**Calculated minimum direct gap and electronic permittivity for crystals that contain oxygen**

For 19 crystals that contain oxygen I calculated the minimum direct gap and electronic permittivity with r2SCAN+D3(BJ), using the unnamed code. The results are in the table below. Before these calculations, the structures had been relaxed with r2SCAN. The mean atomic mass is not a calculated result. It follows from the formula.

```
crystal             mean atomic mass (u)  minimum direct gap (eV)  electronic relative permittivity
Na3NbO8 (I-42m)                       24                      3.2                              2.75
MgSc2GeO6 (P2_1/c)                    28                      5.1                              4.22
LiNbO3 (R3c)                          30                      4.1                              4.90
NbAl2SbO8 (Cm)                        33                      4.0                              3.66
ZnGeO3 (R3c)                          37                      2.5                              4.29
ZnGeO3 (R-3)                          37                      3.4                              4.01
LaYAl2O6 (Imm2)                       38                      4.7                              4.15
Rb3NbO8 (I-42m)                       40                      3.5                              2.67
LuYAl2O6 (Imm2)                       41                      5.1                              3.91
TaNbGa2O8 (P2)                        45                      3.9                              4.83
LaMg2TaO6 (C2/m)                      46                      3.8                              3.87
LuVO4 (I4_1/amd)                      48                      3.3                              4.15
LaNbO4 (I4_1/a)                       49                      4.8                              4.33
Ca2LaTaO6 (C2/m)                      50                      4.2                              4.12
MgHfO3 (R-3)                          50                      5.6                              3.71
ZrHfO4 (Pc)                           56                      4.4                              4.70
Ca2AuBrO2 (R-3m)                      65                      3.3                              4.03
TaNbBi2O8 (P2)                        68                      2.7                              6.01
Ba2LaTaO6 (C2/m)                      69                      4.2                              4.32
```

Between minimum direct gap and mean atomic mass there is no clear pattern in this table. Of all entries, MgHfO3 has the largest minimum direct gap, at 5.6 eV, and ZnGeO3 (R3c) has the smallest, at 2.5 eV.